## Calculated Poisson's ratio and longitudinal speed of sound of crystals with the cubic perovskite structure

Calculations with PBEsol in Quantum ESPRESSO 7.5 were carried out for 13 crystals with the cubic perovskite structure, and the resulting Poisson's ratio and longitudinal speed of sound are tabulated below.

```
crystal  Poisson's ratio  longitudinal speed of sound (km/s)
AlGaO3            0.3271                               7.487
CaSnO3            0.2704                               7.287
TiSnO3            0.2916                               7.259
YCuO3             0.3086                               7.106
BaMoO3            0.2907                               6.745
BaSnO3            0.2349                               6.253
CaWO3             0.3943                               6.174
ScInO3            0.3654                               6.017
PbZrO3            0.2912                               5.872
SrHfS3            0.2897                               5.197
KPdF3             0.3832                               4.907
CsSnBr3           0.3181                               2.886
CsSnI3            0.3019                               2.555
```

The Poisson's ratio and the longitudinal speed of sound appear to vary independently of each other in this set.